**Computed density of states near the Fermi level, maximum shift of a host atom and maximum atomic spin moment for a set of point defects in crystals that contain iron**

The table below lists the density of states near the Fermi level, maximum shift of a host atom and maximum atomic spin moment of 19 point defects in crystals that contain iron, calculated with PBEsol in the unnamed plane-wave code.

\begin{tabular}{lrrrrr}
\hline
crystal & crystal structure & defect & DOS within 0.4 eV of the Fermi level (states/eV per atom) & max. shift of a host atom (Å) & max. spin moment of an atom (μB) \\
\hline
BaFe2As2 & I4/mmm & Fe vacancy, cell of 24 atoms & 0.795 & 0.156 & 0.5 \\
FeP & Pnma & N interstitial, cell of 33 atoms & 0.457 & 0.524 & 0.5 \\
MnFeP2 & Pmn2\_1 & P-on-Mn antisite, cell of 32 atoms & 0.571 & 0.215 & 0.7 \\
ZnFe2HgSb4 & P-3m1 & Zn-on-Hg antisite, cell of 48 atoms & 0.801 & 0.101 & 1.3 \\
FeNiP & P-62m & Ni vacancy, cell of 26 atoms & 0.652 & 0.166 & 1.4 \\
Fe2O3 & R-3c & O vacancy, cell of 39 atoms & 0.788 & 0.113 & 1.8 \\
FeNiB & Ima2 & B-on-Ni antisite, cell of 24 atoms & 0.745 & 0.221 & 1.9 \\
MnFe6Co & Amm2 & Mn vacancy, cell of 31 atoms & 1.068 & 0.084 & 2.3 \\
AlFe3 & Cu3Au type & Fe vacancy, cell of 31 atoms & 0.761 & 0.065 & 2.4 \\
FeCo8Ni3 & P-31m & Ni-on-Co antisite (next to 8 Co, 1 Fe and 3 Ni), cell of 36 atoms & 1.098 & 0.012 & 2.5 \\
Mn2Fe2Co & I4mm & Mn vacancy (next to 8 Fe), cell of 24 atoms & 1.271 & 0.072 & 2.5 \\
FeCoNi & I4mm & Co vacancy, cell of 26 atoms & 1.077 & 0.020 & 2.6 \\
FeNi & Fmmm & Ni-on-Fe antisite (next to 6 Fe and 6 Ni), cell of 32 atoms & 0.991 & 0.023 & 2.6 \\
Fe9CoPt2 & P2/m & Pt vacancy, cell of 23 atoms & 0.815 & 0.252 & 2.8 \\
FeCoNi6 & P4/mmm & Ni vacancy (next to 2 Co, 2 Fe and 8 Ni), cell of 31 atoms & 1.151 & 0.072 & 2.8 \\
FeNi4Pd2Pt & P4mm & Fe-on-Ni antisite (next to 4 Ni, 4 Pd and 4 Pt), cell of 32 atoms & 1.154 & 0.010 & 3.0 \\
MnFeCoNi5 & P4/mmm & Co vacancy, cell of 31 atoms & 0.951 & 0.033 & 3.1 \\
Ti2MnFeO6 & R3 & Ti vacancy (site 2 of 2), cell of 39 atoms & 0.480 & 0.295 & 3.5 \\
MnFe2Ni6Pd3 & Pm & Ni vacancy (next to 2 Fe, 2 Mn, 4 Ni and 4 Pd), cell of 23 atoms & 0.791 & 0.104 & 3.5 \\
\hline
\end{tabular}

The maximum shift of a host atom is largest for the N interstitial in FeP (0.524 Å) and smallest for the Fe-on-Ni antisite in FeNi4Pd2Pt (0.010 Å). The density of states near the Fermi level tends to be lower where the maximum shift of a host atom is larger, although the trend is not strict. An exception is the Pt vacancy in Fe9CoPt2: its maximum shift of a host atom (0.252 Å) is larger than that of the Fe vacancy in AlFe3 (0.065 Å), yet its density of states near the Fermi level (0.815 states/eV per atom) is higher than that of the Fe vacancy in AlFe3 (0.761 states/eV per atom). For the 3 crystals that contain phosphorus, the mean maximum shift of a host atom amounts to 0.302 Å. The remaining crystals average 0.102 Å.